## Calculated effective electron mass and minimum direct gap for crystals of three elements

The table below lists effective electron mass and minimum direct gap for 10 crystals of three elements, calculated with PBE+D3(BJ) in GPAW. Before these calculations, all structures were relaxed with r2SCAN.

```
crystal  structure  electron mass (mₑ)  minimum direct gap (eV)
Rb2ICl      P4/mmm               0.330                      3.5
LiAgCl2       R-3m               0.389                      2.9
LiCuCl2       R-3m               0.384                      2.1
SrSnO3        Pnma               0.371                      2.0
LiBiI4        Imma               0.376                      1.8
CdSnO3        Pnma               0.161                      1.0
CuBiF4        R-3m               0.970                      0.9
CuBiBr4       R-3m               0.467                      0.7
In4BP5          Cm               0.312                      0.7
MgSb2O6       Cmmm               0.219                      0.4
```

CuBiF4 has the largest effective electron mass here, at 0.970 mₑ, and CdSnO3 the smallest, at 0.161 mₑ. Knowing the minimum direct gap of a crystal here says little about its effective electron mass. The 3 crystals that contain copper have a mean effective electron mass of 0.607 mₑ, the others one of 0.308 mₑ.